Effective electron mass, effective hole mass and band gap for a set of crystals that contain aluminium

The table lists 10 crystals that contain aluminium with their effective electron mass, effective hole mass and band gap, all calculated with LDA in FLEUR MaX-R8.1. These values rest on structures relaxed earlier with r2SCAN.

```
crystal	structure	electron mass (mₑ)	hole mass (mₑ)	band gap (eV)
AlSb	wurtzite	0.15	0.193	0.908
ZnAlAsSe	R3m	0.10	0.221	1.208
Al4As3P	P-43m	0.30	0.250	1.249
Sc2AlIn3N6	C2/m	0.22	0.484	1.922
SrTiAl2O6	P4/mmm	0.87	0.620	0.359
AlN	wurtzite	0.31	0.679	4.268
La2YAl3O9	P-3m1	0.52	0.846	3.170
AlAgSiS4	I-4	0.29	1.408	2.578
LaAlO3	R-3c	0.74	1.610	3.782
SrHfAl2O6	P4/mmm	0.55	1.701	2.090
```

As a tendency, the crystals with the larger effective hole masses are also those with the larger effective electron masses, with some exceptions. Compare AlAgSiS4 and SrTiAl2O6: the effective hole mass is 1.408 mₑ for AlAgSiS4 and 0.620 mₑ for SrTiAl2O6, while the effective electron mass is 0.29 mₑ and 0.87 mₑ. So here the larger effective hole mass goes with the smaller effective electron mass.

The largest effective electron mass in the set belongs to SrTiAl2O6 at 0.87 mₑ, the smallest to ZnAlAsSe at 0.10 mₑ. The 4 crystals that contain oxygen have a mean effective electron mass of 0.67 mₑ, the others one of 0.23 mₑ.